**Films that contain molybdenum: mean nearest-neighbour distance and surface energy**

I ran PBEsol calculations in the unnamed code for 21 films that contain molybdenum, and the table collects their mean nearest-neighbour distance and surface energy.

| crystal | crystal structure | film | mean nearest-neighbour distance (Å) | surface energy (J/m²) |
|---|---|---|---|---|
| WMo3C4(100) | Imm2 | 5.8 Å | 2.0786 | 3.8 |
| W2Mo(10-10) | CdI2 type | 15.4 Å | 2.6355 | 3.7 |
| TaMo2(100) | Fmmm | 4.8 Å | 2.5153 | 3.6 |
| WMo5(100) | P2/m | 10.8 Å | 2.5739 | 3.3 |
| TiTa4Mo5(101) | P4/mmm | 9.4 Å | 2.6241 | 3.3 |
| WMo(010) | Cmmm | 4.4 Å | 2.5718 | 3.2 |
| Ta5W4Mo(110) | P4/mmm | 9.1 Å | 2.7223 | 3.1 |
| Ni4Mo(101) | I4/m | 11.9 Å | 2.4400 | 3.1 |
| TaMo3N4(010) | C2/m | 4.3 Å | 2.0786 | 2.8 |
| NiPtMo(100) | Imm2 | 5.4 Å | 2.4939 | 2.7 |
| TaMoN(110) | P4/nmm | 6.5 Å | 2.1212 | 2.7 |
| TaWMoP3(010) | Amm2 | 6.5 Å | 2.4490 | 2.6 |
| MoSi2(110) | I4/mmm | 6.8 Å | 2.5507 | 2.4 |
| VMo4Si2Ge(101) | I4/mcm | 8.6 Å | 2.5108 | 2.4 |
| Ti3Al2Mo(11-20) | P-3m1 | 8.9 Å | 2.6549 | 2.3 |
| WMo2Si6(001) | C222 | 19.7 Å | 2.5192 | 2.2 |
| MoGeC2(11-20) | P3m1 | 4.8 Å | 1.9634 | 1.8 |
| MoSiSn(0001) | P3_212 | 4.7 Å | 2.5543 | 1.3 |
| MoAs2(110) | C2/m | 9.1 Å | 2.5228 | 1.3 |
| TaMoO4(100) | Cmmm | 3.5 Å | 1.9525 | 1.2 |
| MoPb2(0001) | P6_222 | 12.6 Å | 2.8507 | 0.8 |

Surface energy does not follow mean nearest-neighbour distance in any obvious way in these data. Of all entries, WMo3C4(100) has the highest surface energy, at 3.8 J/m², and MoPb2(0001) has the lowest, at 0.8 J/m². TaMo2(100) and WMo2Si6(001) are close in mean nearest-neighbour distance, at 2.5153 Å and 2.5192 Å, yet their surface energies are 3.6 J/m² and 2.2 J/m².